Below are calculated values of the density of states near the Fermi level and distance to the site's neighbours for 10 point defects in crystals that contain oxygen. The method is PBEsol, and the program is the unnamed code.

| crystal | crystal structure | defect | DOS within 0.4 eV of the Fermi level (states/eV per atom) | mean distance to neighbours (Å) |
|---|---|---|---|---|
| CaCu2O3 | Pmmn | 8.33% H | 0.280 | 1.61 |
| NiCuO4 | Imma | Co-doped, cell of 24 atoms | 0.589 | 1.84 |
| TiIrO4 | Cmmm | H-doped, cell of 24 atoms | 0.308 | 1.93 |
| CaNi4O8 | R-3m | Pd-doped, cell of 26 atoms | 0.499 | 1.98 |
| NbO | Pm-3m | N-doped, cell of 24 atoms | 0.353 | 2.06 |
| NaTiO2 | R3m | Zr-doped, cell of 28 atoms | 0.407 | 2.11 |
| CdO | rock salt | Cu-doped, cell of 32 atoms | 0.099 | 2.20 |
| MoSeO | P2_13 | 12.5% In | 0.722 | 2.41 |
| Sr2Ti2Sb2OF2 | I4/mmm | S-doped, cell of 36 atoms | 0.352 | 2.61 |
| Ba6NO3F2 | C2/m | Cs-doped, cell of 36 atoms | 0.160 | 3.00 |

In this table, the density of states near the Fermi level and the distance to the site's neighbours show no clear relation. The density of states near the Fermi level ranges from 0.099 states/eV per atom for Cu-doped CdO to 0.722 states/eV per atom for MoSeO with 12.5% In.